Here we look at 12 films that contain gold. For each one, the density of states near the Fermi level and work function were computed with PBE, using SIESTA 5.4.2, and the results are collected in the table. Before these calculations, the crystal structures had been relaxed with a different method, PBEsol.

```
crystal          crystal structure                    film  DOS within 0.2 eV of the Fermi level (states/eV per atom)  work function (eV)
BeAu(001)                    P2_13                   7.0 Å                                                        0.3               4.973
AuBiTe4(100)                  P2/m                  17.6 Å                                                        0.4               5.026
MnAlAu2(110)               Heusler                   8.9 Å                                                        0.4               4.515
Tl2Au(101)                  I4/mcm                   4.4 Å                                                        0.5               3.547
In2Ni2Au(11-20)               P3m1                   8.6 Å                                                        0.5               4.193
AuRhPb4(100)                  I422                  10.4 Å                                                        0.5               3.637
ScAu2(100)                  I4/mmm                   3.5 Å                                                        0.8               4.052
Hf10Au2Pd3(100)                  –  8 Å, Au at the surface                                                        0.9               3.084
LaAu(010)                     Cmcm                   5.7 Å                                                        1.0               1.746
Hf2Au(110)                  I4/mmm                  11.3 Å                                                        1.0               3.378
NiAuPd2(110)                     –  8 Å, Au at the surface                                                        1.3               5.116
Ni6AuPd(110)                     –  8 Å, Au at the surface                                                        1.6               5.110
```

- If you look for a link between density of states near the Fermi level and work function here, you will not find a clear one.
- If we take only the crystals that contain nickel, there are 3 of them, and their mean work function is 4.806 eV. The remaining ones come to 3.773 eV.
- Start by finding the ends of the range. NiAuPd2(110) has the largest work function in the table, 5.116 eV, and LaAu(010) has the smallest work function, 1.746 eV.